Calculated values of Fermi velocity and mean nearest-neighbour distance for 10 crystals that contain tantalum are collected in the table. The calculations used SCAN in GPAW.

| crystal | mean Fermi velocity (×10⁵ m/s) | mean nearest-neighbour distance (Å) |
|---|---|---|
| TaB2 (P6/mmm) | 9.2 | 1.99 |
| TaC (zinc blende) | 7.6 | 2.08 |
| TaC (P6_3/mmc) | 6.4 | 2.13 |
| TaN (rock salt) | 10.7 | 2.19 |
| TaGe (zinc blende) | 4.4 | 2.50 |
| TaSi (I-4m2) | 6.9 | 2.52 |
| TaRuGe (P-6m2) | 6.4 | 2.58 |
| TaPtRu2 (Heusler) | 3.1 | 2.68 |
| TiTaRu2 (Heusler) | 3.5 | 2.69 |
| TiTaW2 (Pmmm) | 4.8 | 2.72 |

Crystals with a higher Fermi velocity mostly have a smaller mean nearest-neighbour distance, though not without exceptions. TaN runs against this: its Fermi velocity is higher than that of TaC (zinc blende) (10.7 ×10⁵ m/s against 7.6 ×10⁵ m/s), yet its mean nearest-neighbour distance, 2.19 Å, is larger than the 2.08 Å of TaC (zinc blende). The same kind of exception occurs for TaRuGe against TaGe. With 6.4 ×10⁵ m/s, TaRuGe has the higher Fermi velocity of the two (4.4 ×10⁵ m/s for TaGe), while its mean nearest-neighbour distance of 2.58 Å is larger than the 2.50 Å of TaGe. Of the crystals in the table, TiTaW2 has the largest mean nearest-neighbour distance, 2.72 Å, and TaB2 the smallest mean nearest-neighbour distance, 1.99 Å.